The table below lists the band gap on the k-point mesh and maximum atomic spin moment of 6 crystals of space group C2/c, which I calculated with r2SCAN in VASP 6.6.1. Before these calculations, I relaxed all structures with PBE+U. Gaps under 0.1 eV are given as zero. The mean atomic mass in the table is not a result of the calculations but follows directly from the chemical formula.

| crystal | gap on the k-point mesh (eV) | max. spin moment of an atom (μB) | mean atomic mass (u) |
|---|---|---|---|
| BaGa2Fe2O7 | 2.6 | 4.0 | 42 |
| Mn2TeSe2O8 | 2.6 | 4.5 | 40 |
| Mn2Se3O8 | 2.6 | 4.5 | 37 |
| CaCoF5 | 1.3 | 3.2 | 28 |
| VAgGeO5 | 0.4 | 0.0 | 39 |
| FeB2O4 | 0.5 | 3.7 | 20 |

The band gap on the k-point mesh and the maximum atomic spin moment mostly rise together in this table: a larger band gap on the k-point mesh usually goes with a larger maximum atomic spin moment. For CaCoF5 and FeB2O4, the trend is reversed: CaCoF5 has the larger band gap on the k-point mesh of the two (1.3 eV and 0.5 eV), but the maximum atomic spin moment of CaCoF5 (3.2 μB) is smaller than that of FeB2O4 (3.7 μB).